## Crystals that contain carbon: formation energy, density of states near the Fermi level and mean nearest-neighbour distance

Each row of the table belongs to one of 18 crystals that contain carbon and shows its formation energy, density of states near the Fermi level and mean nearest-neighbour distance, as VASP calculates them with PBE.

| crystal | formation energy (eV/atom) | DOS within 0.2 eV of the Fermi level (states/eV per atom) | mean nearest-neighbour distance (Å) |
|---|---|---|---|
| Si2SnC5 (P3m1) | 0.821 | 0.117 | 1.75 |
| ZrHf4C4N (R3m) | -1.186 | 0.157 | 2.30 |
| TlAgB4C4 (P2/m) | 0.301 | 0.256 | 1.74 |
| YC6 (Pm-3m) | 1.998 | 0.277 | 1.54 |
| ZrTa4C5 (Immm) | -0.714 | 0.277 | 2.24 |
| SnC4 (R3m) | 1.310 | 0.298 | 1.80 |
| TiTa2Nb2C5 (Cm) | -0.716 | 0.310 | 2.20 |
| ZrMoC2 (R-3m) | -0.474 | 0.329 | 2.24 |
| Hf2SiC (R-3m) | -0.746 | 0.363 | 2.41 |
| HfNb4C2N3 (R-3m) | -0.940 | 0.412 | 2.22 |
| ZrVC2 (C2/m) | -0.562 | 0.455 | 2.18 |
| NbAl2C3 (Immm) | 0.139 | 0.459 | 2.15 |
| ZrAlWC (P6_3mc) | -0.413 | 0.472 | 2.34 |
| TiW4CN4 (P3m1) | -0.357 | 0.514 | 2.18 |
| VWC (Pmn2_1) | -0.357 | 0.537 | 2.05 |
| VC (P6_3/mmc) | -0.397 | 0.689 | 2.00 |
| Mn2ZnFeC (P4/mmm) | -0.056 | 0.725 | 2.07 |
| La3V3Tl2C2 (P-4m2) | 0.110 | 0.733 | 2.46 |

- The smallest mean nearest-neighbour distance belongs to YC6 (1.54 Å), the largest mean nearest-neighbour distance to La3V3Tl2C2 (2.46 Å).
- In most cases, a crystal with a higher formation energy shows a smaller mean nearest-neighbour distance.
- The tendency does not hold for La3V3Tl2C2 and TiTa2Nb2C5. Although La3V3Tl2C2 has a higher formation energy (0.110 eV/atom against -0.716 eV/atom), its mean nearest-neighbour distance is larger than that of TiTa2Nb2C5 (2.46 Å against 2.20 Å).

The results do not tell us whether each of these crystals can be made. Some are known only on paper.